In this example, MACE 0.3.16 and MACE-MPA-0 were used to calculate the longitudinal speed of sound, bulk modulus and transverse speed of sound for 10 crystals that contain hydrogen, and the results are collected in the table below.

| crystal | longitudinal speed of sound (km/s) | bulk modulus (GPa) | transverse speed of sound (km/s) |
|---|---|---|---|
| LiCdH2 (P4/mmm) | 3.637 | 35.5 | 1.860 |
| ZrVH4 (R-3m) | 6.358 | 143.5 | 3.037 |
| GdYH2O4 (Pm) | 5.771 | 111.8 | 3.146 |
| NbH2 (fluorite) | 6.786 | 231.0 | 2.932 |
| Cs2PtH6 (Fm-3m) | 2.579 | 18.0 | 1.359 |
| CoRuH3 (Cmcm) | 5.296 | 169.5 | 2.232 |
| Mg2SiH2O5 (Imm2) | 6.907 | 68.9 | 3.490 |
| Na3PH6O7 (R3) | 5.539 | 43.0 | 2.912 |
| Th2AlH4 (I4/mcm) | 4.530 | 98.7 | 2.622 |
| Na2PtH4 (I4/mmm) | 3.592 | 31.4 | 2.058 |

As a general pattern, the longitudinal speed of sound tends to be higher where the transverse speed of sound is higher. Some crystals may not follow it. Exceptions do occur, such as GdYH2O4 compared with NbH2. With 3.146 km/s against 2.932 km/s, GdYH2O4 has the higher transverse speed of sound, but its longitudinal speed of sound (5.771 km/s) is lower than that of NbH2 (6.786 km/s).